Table of volume per atom and density for crystals of space group P4/mmm

We ran PBE calculations in VASP for 14 crystals of space group P4/mmm. The table shows the resulting volume per atom and density. The mean atomic mass is not a calculated result. It follows from the formula.

| crystal | mean atomic mass (u) | volume per atom (Å³) | density (g/cm³) |
|---|---|---|---|
| LaScF2 | 55.5 | 32.25 | 2.9 |
| TiSn5 | 106.9 | 49.27 | 3.6 |
| YMg2O2 | 33.9 | 13.66 | 4.1 |
| NbInS4 | 56.0 | 21.07 | 4.4 |
| LaSiO | 61.0 | 22.19 | 4.6 |
| BeCd2S2 | 59.6 | 19.46 | 5.1 |
| Y5ZnTl2Sn | 115.3 | 31.51 | 6.1 |
| CsDyPt | 163.5 | 43.23 | 6.3 |
| RuSiGe3 | 69.4 | 18.16 | 6.3 |
| NbWS4 | 67.5 | 17.55 | 6.4 |
| Sb3Se | 111.1 | 25.64 | 7.2 |
| TaPbO4 | 75.4 | 11.94 | 10.5 |
| HfW2Te2 | 160.3 | 22.89 | 11.6 |
| Ta | 180.9 | 21.18 | 14.2 |

Of all crystals in the table, Ta has the highest density (14.2 g/cm³). LaScF2 has the lowest density (2.9 g/cm³). As a rule, a higher density comes with a higher mean atomic mass. There may be exceptions. Not all crystals follow it. BeCd2S2 has a higher density than TiSn5, 5.1 g/cm³ versus 3.6 g/cm³. Its mean atomic mass, however, is lower: 59.6 u versus 106.9 u. TiSn5 is less dense than BeCd2S2 because its atoms take up more room (49.27 Å³ against 19.46 Å³). This outweighs their higher mass. Density is mean atomic mass divided by volume per atom. Compare TaPbO4 with CsDyPt as well. The density is 10.5 g/cm³ for TaPbO4 and 6.3 g/cm³ for CsDyPt. So TaPbO4 has the higher density. But the mean atomic mass of TaPbO4 (75.4 u) is lower than that of CsDyPt (163.5 u). This is a further exception. Why is CsDyPt less dense than TaPbO4? Its atoms are heavier, but they take up more room: 43.23 Å³ against 11.94 Å³. Density is mean atomic mass divided by volume per atom. So the larger volume explains it. The density of CsDyPt is 6.3 g/cm³. That of NbWS4 is 6.4 g/cm³, almost the same. Still, their mean atomic mass values differ clearly: 163.5 u and 67.5 u.